## Calculated minimum optical phonon frequency and Debye temperature of crystals of space group Cm

I calculated the minimum optical phonon frequency and Debye temperature of 8 crystals of space group Cm with PET-MAD-S 1.6, using UPET, and put the results in the table below. I didn't compute the mean atomic mass. It is simply worked out from the formula.

| crystal | min. optical phonon at Γ (cm⁻¹) | elastic Debye temperature (K) | mean atomic mass (u) |
|---|---|---|---|
| Ge7Pb3 | 21.9 | 203.60 | 113 |
| Si5Pb3 | 36.1 | 181.60 | 95 |
| SiGe2Sn3 | 53.0 | 250.30 | 88 |
| Sc3AlGa3N7 | 82.3 | 752.40 | 34 |
| Si2Ge2SnC | 86.9 | 406.84 | 55 |
| Si5GeSnC5 | 98.2 | 750.42 | 33 |
| YSc3Al2N6 | 105.7 | 745.74 | 30 |
| Al2Ga3InN6 | 113.3 | 634.22 | 38 |

Sc3AlGa3N7 has the highest Debye temperature in the table at 752.40 K, and Si5Pb3 has the lowest Debye temperature at 181.60 K. The Debye temperature and the mean atomic mass run against each other fairly well: a higher Debye temperature mostly means a lower mean atomic mass, with some exceptions. One case that doesn't fit is Sc3AlGa3N7 compared with YSc3Al2N6. The Debye temperature of Sc3AlGa3N7 is 752.40 K and that of YSc3Al2N6 is 745.74 K, but the mean atomic mass of Sc3AlGa3N7 (34 u) is higher than the 30 u of YSc3Al2N6. I get a mean Debye temperature of 710.79 K for the 3 crystals that contain aluminium and 358.55 K for all others.